## Table of band gap and lattice parameter a for crystals of space group P-42m that contain phosphorus

The calculations covered 6 crystals of space group P-42m that contain phosphorus. They were done in GPAW with PBEsol. The table records the band gap and lattice parameter a for each. Calculated with PBEsol, band gaps are usually too small compared with measurement. These calculations did not show whether every crystal here can be made. Some exist only on paper.

```json
[
  {"crystal": "In4AsPN2", "band gap (eV)": 0.00, "a (Å)": 5.4748},
  {"crystal": "Mg2CdCu3P4", "band gap (eV)": 0.00, "a (Å)": 5.5734},
  {"crystal": "In4AsP2N", "band gap (eV)": 0.00, "a (Å)": 5.7021},
  {"crystal": "SrLiAl2InP4", "band gap (eV)": 0.89, "a (Å)": 5.8308},
  {"crystal": "Mg3Cd3P4", "band gap (eV)": 0.41, "a (Å)": 6.0654},
  {"crystal": "SrLiAlIn2P4", "band gap (eV)": 0.64, "a (Å)": 6.1632}
]
```

SrLiAlIn2P4 had the largest lattice parameter a in the table, 6.1632 Å. In4AsPN2 had the smallest, 5.4748 Å. Lattice parameter a and band gap tended to rise together. A larger lattice parameter a usually came with a larger band gap. The tendency failed for Mg3Cd3P4 and SrLiAl2InP4. Mg3Cd3P4 had a larger lattice parameter a (6.0654 Å against 5.8308 Å). But its band gap of 0.41 eV was smaller than the 0.89 eV of SrLiAl2InP4.